For 13 selenium vacancies in crystals that contain sulfur, the table gives the outward shift of the neighbours and maximum shift of a host atom as calculated with r2SCAN+D3(BJ). The calculations were run in VASP 6.6.1.

```json
[
  {"crystal": "W2Se3S", "crystal structure": "P-6m2", "defect": "Se vacancy (site 1 of 3), cell of 35 atoms", "mean outward shift of neighbours (Å)": -0.091, "max. shift of a host atom (Å)": 0.100},
  {"crystal": "TaWSeS3", "crystal structure": "P3m1", "defect": "Se vacancy, cell of 23 atoms", "mean outward shift of neighbours (Å)": -0.056, "max. shift of a host atom (Å)": 0.068},
  {"crystal": "MoSeS", "crystal structure": "P-6m2", "defect": "Se vacancy, cell of 23 atoms", "mean outward shift of neighbours (Å)": -0.050, "max. shift of a host atom (Å)": 0.062},
  {"crystal": "TiMoSeS3", "crystal structure": "P3m1", "defect": "Se vacancy, cell of 23 atoms", "mean outward shift of neighbours (Å)": 0.235, "max. shift of a host atom (Å)": 0.661},
  {"crystal": "Hf2Se3S", "crystal structure": "P3m1", "defect": "Se vacancy (site 2 of 3), cell of 23 atoms", "mean outward shift of neighbours (Å)": 0.056, "max. shift of a host atom (Å)": 0.056},
  {"crystal": "Mo2Se3S", "crystal structure": "P-6m2", "defect": "Se vacancy (site 1 of 3), cell of 35 atoms", "mean outward shift of neighbours (Å)": -0.029, "max. shift of a host atom (Å)": 0.047},
  {"crystal": "Ga4Se3S", "crystal structure": "P3m1", "defect": "Se vacancy (site 1 of 3), cell of 31 atoms", "mean outward shift of neighbours (Å)": -0.185, "max. shift of a host atom (Å)": 0.191},
  {"crystal": "TiSnSeS3", "crystal structure": "P3m1", "defect": "Se vacancy, cell of 23 atoms", "mean outward shift of neighbours (Å)": -0.044, "max. shift of a host atom (Å)": 0.647},
  {"crystal": "NbMoSe2S2", "crystal structure": "P3m1", "defect": "Se vacancy (site 1 of 4), cell of 35 atoms", "mean outward shift of neighbours (Å)": 0.017, "max. shift of a host atom (Å)": 0.115},
  {"crystal": "PtSnSe2S2", "crystal structure": "P3m1", "defect": "Se vacancy (next to 3 Sn), cell of 23 atoms", "mean outward shift of neighbours (Å)": -0.134, "max. shift of a host atom (Å)": 1.256},
  {"crystal": "NbWSe2S2", "crystal structure": "P-6m2", "defect": "Se vacancy, cell of 23 atoms", "mean outward shift of neighbours (Å)": -0.077, "max. shift of a host atom (Å)": 0.091},
  {"crystal": "HfSeS", "crystal structure": "Cm", "defect": "Se vacancy (site 3 of 3), cell of 26 atoms", "mean outward shift of neighbours (Å)": 0.306, "max. shift of a host atom (Å)": 0.307},
  {"crystal": "Bi3Sb3Se4S2", "crystal structure": "P3m1", "defect": "Se vacancy (site 1 of 4), cell of 35 atoms", "mean outward shift of neighbours (Å)": -0.165, "max. shift of a host atom (Å)": 0.414}
]
```

Of all the crystals here, the Se vacancy in PtSnSe2S2 has the largest maximum shift of a host atom (1.256 Å), while the Se vacancy in Mo2Se3S has the smallest (0.047 Å). In this table, the outward shift of the neighbours and the maximum shift of a host atom are not related in any clear way.